Effective electron mass and electronic permittivity of crystals that contain lead

This table holds calculated values of the effective electron mass and electronic permittivity for 10 crystals that contain lead. All calculations used PBE and were run in VASP.

```
crystal           structure  electron mass (mₑ)  electronic relative permittivity
Ba2TiPbO6             Fm-3m                0.36                              6.27
SiPbO3     cubic perovskite                0.28                              5.94
CaZr2PbO6            P4/mmm                0.66                              5.68
PbZrO3     cubic perovskite                0.28                              6.83
Ca2TiPbO6             Fm-3m                0.38                              5.59
Li2PbO2                C2/c                0.61                              4.83
Cs2HgPbF6            P4/mmm                0.51                              3.08
ZnPbSeS                Pmm2                0.33                              7.92
Ba4SnPbO8              Cmmm                0.46                              4.75
ScTaPb2O6              Pmm2                0.35                              6.16
```

In most cases, the crystal with the larger effective electron mass has the lower electronic permittivity. An example that does not fit is CaZr2PbO6, whose effective electron mass (0.66 mₑ) is larger than that of Ba4SnPbO8 (0.46 mₑ), although its electronic permittivity (5.68) is higher than that of Ba4SnPbO8 (4.75). A further exception is Ba2TiPbO6 compared with SiPbO3. The effective electron mass of Ba2TiPbO6 is larger (0.36 mₑ versus 0.28 mₑ), while its electronic permittivity is higher (6.27 versus 5.94).